# Crystals that contain sulfur, calculated mean nearest-neighbour distance and band gap

For 11 crystals that contain sulfur, the mean nearest-neighbour distance and band gap below were calculated with r2SCAN using GPAW 26.7.0. Mean atomic masses follow from the formulas, not from the calculations.

| crystal | structure | mean atomic mass (u) | mean nearest-neighbour distance (Å) | band gap (eV) |
|---|---|---|---|---|
| Cd3HgSe2S2 | Cm | 95 | 2.584 | 0.79 |
| Hg2TeS | R-3m | 140 | 2.869 | 0.00 |
| Na3NbS4 | P-43m | 36 | 2.485 | 3.20 |
| ZnCd3Te2S2 | Cmm2 | 90 | 2.523 | 0.98 |
| GeS | WC type | 52 | 2.718 | 0.00 |
| Ba2SO | Pmma | 81 | 2.893 | 1.68 |
| VS2 | rutile | 38 | 2.295 | 0.00 |
| Cu3SbS4 | I-42m | 55 | 2.312 | 0.00 |
| MgCdS2 | P3m1 | 50 | 2.477 | 2.48 |
| GeS2 | P3_121 | 46 | 2.235 | 2.26 |
| Hf2Sn2TeS7 | Cm | 79 | 2.565 | 0.23 |

Where the mean nearest-neighbour distance is larger, the mean atomic mass is mostly higher as well. GeS and ZnCd3Te2S2 run against the tendency. GeS has the larger mean nearest-neighbour distance, 2.718 Å against 2.523 Å, yet the lower mean atomic mass, 52 u against 90 u.

Ba2SO has the largest mean nearest-neighbour distance in the table (2.893 Å), GeS2 the smallest mean nearest-neighbour distance (2.235 Å). Hg2TeS and Ba2SO are close in mean nearest-neighbour distance, at 2.869 Å and 2.893 Å, yet far apart in mean atomic mass, at 140 u and 81 u.